The table holds minimum optical phonon frequency and volume per atom for 11 crystals that contain silver. The values come from optB88-vdW calculations run in CP2K.

| crystal | min. optical phonon at Γ (cm⁻¹) | volume per atom (Å³) |
|---|---|---|
| Cs2InAgBr6 (Fm-3m) | 12.09 | 34.45 |
| BaAgBi (P6_3/mmc) | 15.16 | 34.35 |
| Cs2AgBiCl6 (Fm-3m) | -31.16 | 32.05 |
| Cs2InAgCl6 (Fm-3m) | 29.82 | 29.40 |
| Cs2ScAgCl6 (Fm-3m) | 43.43 | 28.64 |
| Ag3P (ReO3 type) | -62.62 | 28.57 |
| Cs2AlAgCl6 (Fm-3m) | 58.46 | 26.95 |
| LiAgCl2 (R3m) | 32.56 | 23.76 |
| Sc2AgAu (Heusler) | 61.19 | 19.65 |
| Li2AlAg (F-43m) | 169.37 | 15.90 |
| AlCuAgPt (Pmmm) | 68.76 | 15.02 |

Volume per atom ranges from 15.02 Å³ for AlCuAgPt to 34.45 Å³ for Cs2InAgBr6. Where the volume per atom is larger, the minimum optical phonon frequency is mostly lower.

Compare BaAgBi with Ag3P: volume per atom 34.35 Å³ against 28.57 Å³, minimum optical phonon frequency 15.16 cm⁻¹ against -62.62 cm⁻¹. The volume per atom of BaAgBi is larger, yet its minimum optical phonon frequency is higher. Nearly equal volume per atom does not mean nearly equal minimum optical phonon frequency. For Cs2ScAgCl6 and Ag3P the volume per atom is 28.64 Å³ and 28.57 Å³, the minimum optical phonon frequency 43.43 cm⁻¹ and -62.62 cm⁻¹. The 3 crystals that contain aluminium have a mean volume per atom of 19.29 Å³, the others one of 28.86 Å³. Where the table gives a negative frequency, read it as imaginary. Such a mode indicates that the structure cannot remain stable in this form.